# Computed density, volume per atom, formation energy and longitudinal speed of sound for a set of crystals of space group Pnma

Listed below are density, volume per atom, formation energy and longitudinal speed of sound for 16 crystals of space group Pnma. None of the values is measured, since all come from MACE-MPA-0 calculations in MACE 0.3.16.

\begin{tabular}{lrrrr}
\hline
crystal & density (g/cm³) & volume per atom (Å³) & formation energy (eV/atom) & longitudinal speed of sound (km/s) \\
\hline
TlSbS3 & 5.519 & 25.41 & -0.1375 & 2.323 \\
CuPSe & 4.877 & 19.69 & -0.1302 & 3.994 \\
Ba2CdO3 & 6.334 & 19.01 & -2.1621 & 4.178 \\
ZrTaSi & 9.306 & 17.86 & -0.7378 & 5.632 \\
MgAgP & 5.091 & 17.74 & -0.2812 & 4.456 \\
HfTaSi & 12.294 & 17.45 & -0.6979 & 5.080 \\
TiTaSi & 8.819 & 16.12 & -0.5852 & 5.859 \\
PtSi & 12.208 & 15.18 & -0.6915 & 4.799 \\
SrMgO2 & 4.180 & 14.29 & -2.7529 & 5.840 \\
CaSO3 & 2.793 & 14.29 & -2.2858 & 5.930 \\
Y2O3 & 5.689 & 13.18 & -3.5882 & 6.182 \\
BaGaBO4 & 5.104 & 13.10 & -2.5548 & 5.461 \\
GaSnBO4 & 4.929 & 12.67 & -2.0757 & 4.978 \\
SrGaBO4 & 4.569 & 12.05 & -2.5987 & 6.277 \\
MgRuO3 & 5.569 & 10.34 & -1.7213 & 6.781 \\
V3C2 & 6.024 & 9.75 & -0.4584 & 9.036 \\
\hline
\end{tabular}

The data show a tendency for the volume per atom and the longitudinal speed of sound to move in opposite directions. A crystal with a larger volume per atom mostly has a lower longitudinal speed of sound. One exception concerns TiTaSi and GaSnBO4. Of the two, TiTaSi has the larger volume per atom, at 16.12 Å³ compared with 12.67 Å³. Its longitudinal speed of sound of 5.859 km/s is nevertheless higher than the 4.978 km/s found for GaSnBO4.